# Band gaps across crystals that contain zinc

Let's look at 17 crystals that contain zinc. We use VASP 6.6.1 with r2SCANh to calculate their band gaps, and the table sums them up. The structures we start from come out of an earlier relaxation with r2SCAN, not with the method used here. The mean atomic mass in the table doesn't come from the calculations. We get it straight from the formula.

| crystal | band gap (eV) | mean atomic mass (u) |
|---|---|---|
| Zn2HgTe2Se (P3m1) | 0.99 | 111 |
| Zn2SeS (P3m1) | 2.73 | 60 |
| Mg2ZnCdO4 (R-3m) | 3.26 | 36 |
| Zn2Cd2SeS3 (R3m) | 1.52 | 66 |
| MgZnO2 (Pmmn) | 4.02 | 30 |
| Mg2ZnCdSe4 (Cm) | 2.59 | 68 |
| ZnO (wurtzite) | 2.11 | 41 |
| Zn2CdHg3Te3S3 (Cm) | 0.41 | 110 |
| Zn2Cd2TeS3 (P3m1) | 0.48 | 72 |
| ZnS (zinc blende) | 3.38 | 49 |
| Mg2Zn2TeS3 (P3m1) | 1.22 | 50 |
| ZnS (R3m) | 3.45 | 49 |
| ZnHgTeS (R3m) | 0.62 | 106 |
| LiZnSb (P6_3mc) | 1.23 | 65 |
| Mg2ZnCd2Hg3Te8 (Cm) | 1.35 | 123 |
| ZnGeO3 (R3c) | 3.34 | 37 |
| MgZn2CdTe4 (Pmm2) | 2.25 | 97 |

When the band gap goes up, the mean atomic mass mostly goes down. Take Mg2ZnCd2Hg3Te8 and Zn2Cd2TeS3. The band gap of Mg2ZnCd2Hg3Te8 is larger, 1.35 eV against 0.48 eV, but its mean atomic mass, 123 u, is higher than that of Zn2Cd2TeS3, 72 u.

The same thing happens with MgZn2CdTe4 and Mg2Zn2TeS3. Going from Mg2Zn2TeS3 to MgZn2CdTe4, the band gap rises from 1.22 eV to 2.25 eV, and still the mean atomic mass of MgZn2CdTe4, at 97 u, is higher than the 50 u of Mg2Zn2TeS3. We get a mean band gap of 1.05 eV for the 7 crystals that contain tellurium and 2.76 eV for all the others.